Films with (001) faces: electron affinity, mean nearest-neighbour distance and band gap

Below you'll find electron affinity, mean nearest-neighbour distance and band gap for 18 films with (001) faces. These are calculated values. I used GPAW with PBE.

```
crystal        crystal structure                     film  electron affinity (eV)  mean nearest-neighbour distance (Å)  band gap (eV)
BaZrS3(001)                 Pnma                   10.6 Å                     4.7                               2.6125          1.006
AlPO4(001)                  P2_1                    9.0 Å                     4.0                               1.5780          3.797
ZnBi(001)                   Pbca                    4.2 Å                     3.4                               2.6497          0.741
NaMnF4(001)               P2_1/c                    5.6 Å                     4.5                               1.9169          2.303
CaSe(001)              rock salt                   11.9 Å                     2.6                               2.9457          2.255
Si5S2O8(001)                   –    9 Å, S at the surface                     4.2                               1.6776          2.855
MgC2(001)                 I4/mmm                   14.1 Å                     4.5                               1.5713          2.227
Rb2K3F5(001)                   –  14 Å, Rb at the surface                     0.7                               2.7077          4.710
BiVO4(001)                I4_1/a                    5.9 Å                     4.7                               1.8252          2.590
BaI2(001)                   Pnma                   16.3 Å                     2.3                               3.4899          3.635
GeO2(001)                 rutile                    7.3 Å                     6.6                               1.8576          0.417
CsAlBr4(001)                Pnma                   15.4 Å                     2.9                               2.5846          4.139
ZrGeSeO3(001)                  –  11 Å, Se at the surface                     4.5                               1.9597          0.300
MgO(001)               rock salt                    8.5 Å                     1.7                               2.1174          3.531
LiCl(001)              rock salt                   12.9 Å                     1.2                               2.5241          5.853
PbS(001)               rock salt                   15.0 Å                     3.5                               2.8540          0.824
HfNF(001)                    P-1                   15.9 Å                     3.4                               2.0955          1.970
NaCl(001)              rock salt                   14.0 Å                     1.7                               2.8203          4.997
```

Crystals with a larger band gap mostly have a smaller electron affinity. It's a tendency, not a rule. Compare BiVO4(001) with ZnBi(001). BiVO4(001) has a larger band gap (2.590 eV against 0.741 eV). Its electron affinity, though, is larger: 4.7 eV against 3.4 eV. AlPO4(001) does not follow the tendency either, compared with CaSe(001). Its band gap is larger, at 3.797 eV against 2.255 eV. Its electron affinity is larger, though, at 4.0 eV against 2.6 eV. Group the crystals by whether they contain oxygen. The 6 that do have a mean electron affinity of 4.3 eV. The others come to 3.0 eV. Rb2K3F5(001) has the smallest electron affinity here, 0.7 eV. At the other end is GeO2(001), with 6.6 eV.